## Table of entropy at 298 K, heat capacity at 300 K and formation energy for crystals that contain molybdenum

This table covers 12 crystals that contain molybdenum. Its columns give the entropy at 298 K, heat capacity at 300 K and formation energy. The numbers come from PET-OMAD-S calculations run in UPET.

\begin{tabular}{lrrr}
\hline
crystal & entropy at 298 K (J/(K·mol of atoms)) & isobaric heat capacity at 300 K (J/(K·mol of atoms)) & formation energy (eV/atom) \\
\hline
HfMoC2 (P-3m1) & 22 & 19.88 & -0.168 \\
NbWMo2 (Heusler) & 30 & 23.45 & -0.091 \\
WMo (CsCl type) & 31 & 23.65 & -0.005 \\
TiMo (Cmmm) & 30 & 23.53 & -0.093 \\
NbMo (CsCl type) & 30 & 23.61 & -0.109 \\
MoP (Pnma) & 22 & 21.76 & -0.672 \\
V2MoB6 (R-3m) & 13 & 15.96 & -0.633 \\
TaW2Mo (Pmmm) & 33 & 23.81 & -0.089 \\
Ta3Mo (Fm-3m) & 38 & 24.39 & -0.064 \\
AlMoB (Cmcm) & 17 & 19.44 & -0.483 \\
NbMo3 (Fm-3m) & 29 & 23.35 & -0.078 \\
W2Mo (I4/mmm) & 32 & 23.77 & -0.004 \\
\hline
\end{tabular}

Which crystal has the highest formation energy? The answer is W2Mo, with -0.004 eV/atom. The lowest formation energy is found for MoP, with -0.672 eV/atom. A pattern appears when we sort by entropy at 298 K. As the entropy at 298 K becomes higher, the formation energy mostly becomes higher. Some crystals may break the pattern. The trend has exceptions, and NbWMo2 and NbMo3 are one example. NbWMo2 has a higher entropy at 298 K than NbMo3 (30 J/(K·mol of atoms) versus 29 J/(K·mol of atoms)). Still, the formation energy of NbWMo2 is lower (-0.091 eV/atom versus -0.078 eV/atom). Take the 4 crystals that contain tungsten. Their formation energy averages -0.047 eV/atom. The other crystals average -0.287 eV/atom.